What follows is a table of change in volume per atom and distance to the site's neighbours for 17 point defects in crystals that contain lead, computed with SevenNet-0 in SevenNet.

```
crystal	crystal structure	defect	change in volume (%)	mean distance to neighbours (Å)
SiGe2PbO8	C2	6.25% N	1.0	1.8830
TiSnPb2O6	I4mm	8.33% F	2.7	2.1019
TiNbPb2O6	P4/mmm	F-doped, cell of 30 atoms	1.5	2.1726
SrHfTiPbO6	Pmm2	8.33% F	2.1	2.2496
Si3Ge4Pb	Amm2	Fe-doped, cell of 32 atoms	-4.5	2.2539
SiGe2Pb	R3m	25% Ga	-4.9	2.5370
Zn3Hg2PbSe6	Cm	In-doped, cell of 36 atoms	0.2	2.6557
PbO2	P4_2/mnm	Br-doped, cell of 24 atoms	6.3	2.7165
TlPbI3	Cmcm	Al-doped, cell of 30 atoms	-0.9	2.8445
Ca3PbF8	Pm-3m	S-doped, cell of 24 atoms	5.7	2.8524
CdPb2SeS2	P3m1	Bi-doped, cell of 24 atoms	1.9	2.9109
CdPbTeS	R3m	25% As	1.3	2.9521
PbS2	Ibam	12.5% In, +1% biaxial strain in the (100) plane	-0.8	3.0322
Sn4PbSe5	I4/mmm	20% Cl	3.2	3.1611
PbS	rock salt	Cl-doped, cell of 32 atoms	1.5	3.1630
Sn4PbTe5	I4/mmm	25% Sb	-0.2	3.1878
EuPb3Te4	Pm-3m	12.5% Sb	-0.6	3.2624
```

In this table the distance to the site's neighbours and the change in volume per atom show no clear relation to each other. With a distance to the site's neighbours of 2.2496 Å, SrHfTiPbO6 with 8.33% F is very close to Fe-doped Si3Ge4Pb at 2.2539 Å. Even so, the change in volume per atom of SrHfTiPbO6 with 8.33% F is 2.1 %, clearly apart from the -4.5 % of Fe-doped Si3Ge4Pb.